### Calculated substitution energy and change in volume per atom for arsenic-doped crystals

For each of 11 arsenic-doped crystals, the table gives the substitution energy and change in volume per atom as calculated with PET-OMat-S+D3(BJ) in UPET 0.3.1.

| crystal | crystal structure | defect | substitution energy (eV) | change in volume (%) |
|---|---|---|---|---|
| Ba3ZnN2O | P4/mmm | As-doped, cell of 28 atoms | 0.27 | 4.939 |
| AlGa4P5 | R3m | As-doped, cell of 30 atoms | 0.35 | 0.809 |
| BiSbTeSe2 | R3m | As-doped, cell of 35 atoms | 0.54 | -1.748 |
| Ti2PdPtSi2 | Pmn2_1 | As-doped, cell of 24 atoms | 0.64 | 0.798 |
| Bi3SbTe6 | R3m | As-doped, cell of 30 atoms | 0.69 | -1.947 |
| CdTe | P3_121 | As-doped, cell of 24 atoms | 1.01 | -1.866 |
| InSe | R3m | As-doped, cell of 28 atoms | 1.31 | -0.168 |
| GaSe | R3m | As-doped, −1% biaxial strain in the (0001) plane, cell of 28 atoms | 1.31 | -0.851 |
| MoS2 | P6_3/mmc | As-doped, +1.5% biaxial strain in the (0001) plane, cell of 24 atoms | 1.64 | -0.307 |
| AgBC4N4 | P-43m | As-doped, cell of 40 atoms | 2.73 | 2.931 |
| ZrHfS4 | P-3m1 | As-doped, +1.5% biaxial strain in the (0001) plane, cell of 24 atoms | 2.96 | 0.148 |

In this table, the substitution energy and the change in volume per atom show no clear relation.

The defects are neutral, and their energies are for atoms exchanged with the pure elements.